Here we look at 8 crystals of space group P4mm. The table shows their density, volume per atom and formation energy. We calculated these values with r2SCAN, using VASP 6.6.1. The average atomic mass is given for reference. It follows from the formula of each crystal.

| crystal | mean atomic mass (u) | density (g/cm³) | volume per atom (Å³) | formation energy (eV/atom) |
|---|---|---|---|---|
| Pd3IrSi4 | 78 | 9.203 | 14.070 | −0.497 |
| Ba3ZrTi2S9 | 59 | 4.170 | 23.559 | −1.966 |
| Ca4ZnBi | 72 | 3.704 | 32.482 | −0.477 |
| Ba3ZrTi2O9 | 50 | 6.075 | 13.538 | −3.503 |
| Hf3WCN3 | 97 | 14.077 | 11.403 | −1.315 |
| Ba3ZrTi2Se9 | 87 | 5.347 | 27.116 | −1.732 |
| K2Cu2TeSe | 69 | 4.559 | 25.005 | −0.670 |
| CuPtMo2 | 113 | 12.702 | 14.724 | 0.018 |

The density is highest for Hf3WCN3. Its value is 14.077 g/cm³. The density is lowest for Ca4ZnBi. Its value is 3.704 g/cm³. The density and the volume per atom tend to move in opposite directions. Where the density is higher, the volume per atom is usually smaller. A few crystals may not follow this. Here is one exception. The density of Ba3ZrTi2Se9 is 5.347 g/cm³, and that of Ba3ZrTi2S9 is 4.170 g/cm³. So Ba3ZrTi2Se9 has the higher density. But the volume per atom of Ba3ZrTi2Se9 is larger: 27.116 Å³, compared with 23.559 Å³ for Ba3ZrTi2S9. Compare Ba3ZrTi2Se9 with Ba3ZrTi2S9. The crystal Ba3ZrTi2Se9 has more room per atom. Yet Ba3ZrTi2Se9 is denser. This is because its atoms are heavier on average, at 87 u compared with 59 u. Since density is mean atomic mass divided by volume per atom, this fully explains the result. CuPtMo2 and Ba3ZrTi2O9 give a further exception. Look first at the density. CuPtMo2 has 12.702 g/cm³, and Ba3ZrTi2O9 has 6.075 g/cm³. Now look at the volume per atom. CuPtMo2 has 14.724 Å³, and Ba3ZrTi2O9 has 13.538 Å³. So the volume per atom of CuPtMo2 is larger, even though its density is higher. Density depends on two things. One is the mean atomic mass. The other is the volume per atom. For CuPtMo2, the volume per atom is larger than for Ba3ZrTi2O9. But the mean atomic mass is also larger, 113 u against 50 u. That larger mass is why CuPtMo2 is the denser crystal. Follow the density along Ba3ZrTi2O9 6.075 g/cm³, Ba3ZrTi2S9 4.170 g/cm³, Ba3ZrTi2Se9 5.347 g/cm³. It does not move steadily in one direction as the element moves down its group.